## Formation energy and band gap of crystals of space group I2_12_12_1

Listed here are 12 crystals of space group I2_12_12_1 with their formation energy and band gap, calculated at the PBEsol level using GPAW. As is usual for PBEsol, the calculated band gaps are likely somewhat smaller than measured ones.

```
crystal     formation energy (eV/atom)  band gap (eV)
MgSnBiP                        −0.1038           0.00
ZrTaV4                         −0.0225           0.00
AlGaBiAs                       −0.1269           0.00
InCuSeS                        −0.4642           0.00
InCuAsCl                       −0.2309           0.00
BeSnTeC                         0.4778           0.00
GeSn2C                          0.5412           0.00
AlGa3As2P2                     −0.3772           1.19
CuBSeS                         −0.2708           1.50
NaInTeS                        −0.6891           1.55
MgZnSeS                        −1.0150           2.14
LiGaSeS                        −0.9557           2.48
```

A larger band gap usually goes with a lower formation energy in this table. Compared with InCuSeS, CuBSeS has a larger band gap, 1.50 eV against 0.00 eV. Its formation energy, however, is higher: −0.2708 eV/atom for CuBSeS and −0.4642 eV/atom for InCuSeS. Averaged over the 3 crystals that contain tin, the formation energy is 0.3051 eV/atom. For the rest of the table, the mean is −0.4614 eV/atom.